For 11 tin-doped crystals, the table gives distance to the site's neighbours, substitution energy and maximum gap near the Fermi level as calculated with r2SCAN in the unnamed plane-wave code.

| crystal | crystal structure | defect | mean distance to neighbours (Å) | substitution energy (eV) | max. gap near the Fermi level (eV) |
|---|---|---|---|---|---|
| MgSe | zinc blende | Sn-doped, cell of 54 atoms | 2.85 | 3.18 | 1.6 |
| GeSe2 | I-42d | Sn-doped, cell of 48 atoms | 2.82 | 1.18 | 1.4 |
| Al3CuP2Se2 | P-4m2 | Sn-doped, cell of 32 atoms | 2.57 | 3.02 | 0.9 |
| CdP2 | Pna2_1 | Sn-doped, cell of 24 atoms | 2.50 | 1.42 | 1.0 |
| AlInB2P4 | Amm2 | Sn-doped, cell of 32 atoms | 2.48 | 2.49 | 0.5 |
| Sc4In3N7 | C2/m | Sn-doped, cell of 28 atoms | 2.23 | 1.16 | 1.7 |
| PtN2 | Pa-3 | Sn-doped, cell of 24 atoms | 2.16 | 0.44 | 1.4 |
| Sc2O3 | C2/m | Sn-doped, cell of 30 atoms | 2.09 | 7.24 | 3.9 |
| MgTa2O6 | P4_2/mnm | Sn-doped, cell of 36 atoms | 2.05 | 6.82 | 3.6 |
| Na3VO4 | I-42m | Sn-doped, cell of 32 atoms | 1.95 | 7.36 | 3.8 |
| GeO2 | P4_12_12 | Sn-doped, cell of 24 atoms | 1.94 | 0.97 | 3.8 |

On the whole, the crystals with a larger maximum gap near the Fermi level are those with a smaller distance to the site's neighbours, with some exceptions. Compare Sn-doped MgSe with Sn-doped AlInB2P4: Sn-doped MgSe has the larger maximum gap near the Fermi level, 1.6 eV against 0.5 eV, and still its distance to the site's neighbours (2.85 Å) is larger than that of Sn-doped AlInB2P4 (2.48 Å).

Looking at the distance to the site's neighbours alone, the range runs from 1.94 Å for Sn-doped GeO2 to 2.85 Å for Sn-doped MgSe. The 3 crystals that contain selenium have a mean distance to the site's neighbours of 2.75 Å, the others one of 2.17 Å. For these energies, the defects are neutral and the pure elements serve as the source and sink of atoms.